### Calculated bulk modulus, longitudinal speed of sound and density of crystals that contain oxygen

Using VASP at the PBEsol level, we calculated the bulk modulus, longitudinal speed of sound and density of 12 crystals that contain oxygen. The results are tabulated below.

```
crystal            structure  bulk modulus (GPa)  longitudinal speed of sound (km/s)  density (g/cm³)
Si3GeO8                 C2/m               277.5                                10.5              4.8
LuNbSi2O8              I-4m2               219.1                                 7.8              5.8
ZrO2                  Pca2_1               209.5                                 7.6              6.1
CeSnO4                  R-3m               194.6                                 6.2              7.4
Lu2Hf2O7               Fd-3m               187.9                                 5.7             10.1
ScAlIn2O6                 R3               184.5                                 7.0              5.8
BaRuO3      cubic perovskite               171.1                                 6.3              7.5
BaHf2PbO6               Pmm2               160.6                                 5.4              9.3
BaSiO3                  Amm2                95.9                                 5.6              5.4
K2BaMgP2O8             P-3m1                81.6                                 6.1              3.9
Na4SiGeO6                 Cm                60.7                                 5.9              3.0
Rb3TaO8                I-42m                32.2                                 3.3              4.7
```

Si3GeO8 tops the table for longitudinal speed of sound with 10.5 km/s, while Rb3TaO8 comes last with 3.3 km/s. As a rule, though not in every case, the longitudinal speed of sound is higher where the bulk modulus is higher. The tendency does not hold for BaHf2PbO6 and Na4SiGeO6. The bulk modulus is 160.6 GPa for BaHf2PbO6 and 60.7 GPa for Na4SiGeO6, while the longitudinal speed of sound is 5.4 km/s and 5.9 km/s respectively, so the longitudinal speed of sound of BaHf2PbO6 is lower. The mean longitudinal speed of sound is 7.5 km/s among the 4 crystals that contain silicon and 6.0 km/s among the rest.